C-axis product of resistivity and mean free path, Drude plasma energy and formation energy for crystals of two elements

The c-axis product of resistivity and mean free path, Drude plasma energy and formation energy given below for 11 crystals of two elements were obtained from r2SCAN calculations performed with the unnamed code.

\begin{tabular}{lrrrr}
\hline
crystal & structure & c-axis product of resistivity and mean free path (×10⁻¹⁶ Ω m²) & Drude plasma energy (eV) & formation energy (eV/atom) \\
\hline
Al3Ag & P4/mmm & 10.924 & 9.433 & -0.0010 \\
NbRh & P4/mmm & 5.687 & 7.691 & -0.4539 \\
Cu4Mo & I4/m & 11.393 & 3.058 & 0.3226 \\
Cu3Pt2 & P-3m1 & 11.546 & 3.902 & 0.0856 \\
Al3Os2 & I4/mmm & 39.271 & 4.412 & -0.5615 \\
IrW & P4/mmm & 10.168 & 7.372 & -0.2882 \\
NiCu & R-3m & 10.694 & 5.627 & 0.0456 \\
Pt3Mo & I4/mmm & 14.640 & 5.382 & -0.2851 \\
Pt4Mo & I4/m & 12.428 & 4.055 & -0.2804 \\
ZrS & NiAs type & 20.353 & 3.712 & -1.7835 \\
NbMo2 & P4/mmm & 8.245 & 7.547 & -0.1087 \\
\hline
\end{tabular}

The values of c-axis product of resistivity and mean free path span the interval between 5.687 ×10⁻¹⁶ Ω m², for NbRh, and 39.271 ×10⁻¹⁶ Ω m², for Al3Os2. In most cases, a crystal whose Drude plasma energy is higher has a c-axis product of resistivity and mean free path that is smaller. Al3Os2 and Cu4Mo provide a counterexample. The Drude plasma energy of Al3Os2 is higher (4.412 eV against 3.058 eV), but the c-axis product of resistivity and mean free path of Al3Os2 is larger (39.271 ×10⁻¹⁶ Ω m² against 11.393 ×10⁻¹⁶ Ω m²).